This table lists the surface energy, mean nearest-neighbour distance and work function of 8 films that contain gold, calculated with PBE in the unnamed code.

| crystal | crystal structure | film | surface energy (J/m²) | mean nearest-neighbour distance (Å) | work function (eV) |
|---|---|---|---|---|---|
| CuAu5Sn6(10-10) | P-3m1 | 7.6 Å | 0.581 | 2.756 | 4.2 |
| Cu3AuSn4(010) | C2/m | 4.3 Å | 0.666 | 2.592 | 4.4 |
| AuSn(10-10) | NiAs type | 15.3 Å | 0.510 | 2.844 | 4.1 |
| Ti3Au(111) | Cu3Au type | 7.0 Å | 1.792 | 2.849 | 4.2 |
| CuAu4(10-11) | R-3m | 5.0 Å | 0.862 | 2.693 | 5.1 |
| NiAu(10-10) | R-3m | 4.9 Å | 1.029 | 2.496 | 5.2 |
| Zr2Au(100) | I4/mmm | 8.3 Å | 1.746 | 2.941 | 3.4 |
| Zn2AuPd(110) | Heusler | 8.8 Å | 0.910 | 2.649 | 4.7 |

- The largest mean nearest-neighbour distance in the table belongs to Zr2Au(100), at 2.941 Å, and the smallest mean nearest-neighbour distance belongs to NiAu(10-10), at 2.496 Å.
- On the whole, a larger mean nearest-neighbour distance goes along with a smaller work function in this table.
- CuAu4(10-11) doesn't follow this tendency: its mean nearest-neighbour distance is larger than that of Cu3AuSn4(010) (2.693 Å against 2.592 Å), yet its work function is larger (5.1 eV against 4.4 eV).